# Computed minimum direct gap, effective hole mass and effective electron mass of crystals that contain barium

The following table gives calculated minimum direct gap, effective hole mass and effective electron mass for 9 crystals that contain barium. The calculations used PBE as implemented in FLEUR. All structures had been relaxed with PBEsol prior to the calculations reported here. The mean atomic mass is not a calculated result but follows directly from the chemical formula.

\begin{tabular}{lrrrr}
\hline
crystal & mean atomic mass (u) & minimum direct gap (eV) & hole mass (mₑ) & electron mass (mₑ) \\
\hline
Ba3Bi2O6 (I4/mmm) & 84 & 0.963 & 0.20 & 0.61 \\
BaO (rock salt) & 77 & 2.028 & 1.01 & 0.51 \\
BaCaO2 (P-6m2) & 52 & 2.973 & 0.94 & 0.65 \\
BaLaAlO4 (I4mm) & 52 & 2.882 & 1.21 & 0.64 \\
BaInAs (P3m1) & 109 & 0.791 & 0.25 & 0.46 \\
BaF2 (fluorite) & 58 & 7.008 & 3.41 & 0.49 \\
BaTe2 (I4/mcm) & 131 & 1.180 & 0.37 & 0.35 \\
BaLi2S2 (P-3m1) & 43 & 3.073 & 0.68 & 0.67 \\
BaMg2As2 (P-3m1) & 67 & 1.569 & 0.27 & 0.37 \\
\hline
\end{tabular}

The effective electron mass ranges from 0.35 mₑ for BaTe2 to 0.67 mₑ for BaLi2S2. A higher mean atomic mass tends to go with a smaller effective electron mass, although not in every case. One departure from the trend concerns Ba3Bi2O6 and BaF2. The mean atomic mass is 84 u for Ba3Bi2O6 and 58 u for BaF2, while the effective electron mass is 0.61 mₑ and 0.49 mₑ respectively, so the effective electron mass of Ba3Bi2O6 is larger. Of the entries, 4 contain oxygen. Their effective electron mass averages 0.60 mₑ, against 0.47 mₑ for the others.